Results for crystals that contain titanium: calculated mean nearest-neighbour distance, shear modulus, elastic constant C13 and elastic constant C33

Calculations with PBEsol in the unnamed code provided the mean nearest-neighbour distance, shear modulus, elastic constant C13 and elastic constant C33 of 10 crystals that contain titanium, which are presented in the following table.

```
crystal            mean nearest-neighbour distance (Å)  shear modulus (GPa)  C13 (GPa)  C33 (GPa)
Ti5Cu3 (P4/mmm)                                   2.67                51.96      126.4     169.68
Ti2Al5Ru (P4/mmm)                                 2.71                64.66       98.3     177.49
Ti2Al5Mo (P4/mmm)                                 2.74                67.33       84.8     202.84
TiMo2 (CdI2 type)                                 2.68                72.50      179.5     274.08
TiIrRuW (P4mm)                                    2.56                81.23      221.9     303.90
TiAlIrRu (P4mm)                                   2.60               115.02      154.9     434.69
TiMoN (R3m)                                       2.07                61.06      173.9     436.69
TiCrCN (P4/mmm)                                   2.05               176.23      108.2     532.84
TiTaNb2N4 (P4mm)                                  2.16               144.88      185.6     555.45
TiMoCN (P4mm)                                     2.11               165.58      158.3     613.36
```

With a mean nearest-neighbour distance of 2.74 Å, Ti2Al5Mo stands at the top of the set. TiCrCN stands at the bottom, with 2.05 Å. An inverse relation between elastic constant C33 and mean nearest-neighbour distance is apparent. Crystals whose elastic constant C33 is higher generally have a smaller mean nearest-neighbour distance, though not in every case.

Ti2Al5Mo and Ti5Cu3 go against this tendency. Ti2Al5Mo has the higher elastic constant C33 of the two (202.84 GPa against 169.68 GPa). Yet its mean nearest-neighbour distance is larger: 2.74 Å against 2.67 Å. For TiAlIrRu the elastic constant C33 is 434.69 GPa, for TiMoN it is 436.69 GPa, practically the same. Their mean nearest-neighbour distance, however, is 2.60 Å and 2.07 Å respectively.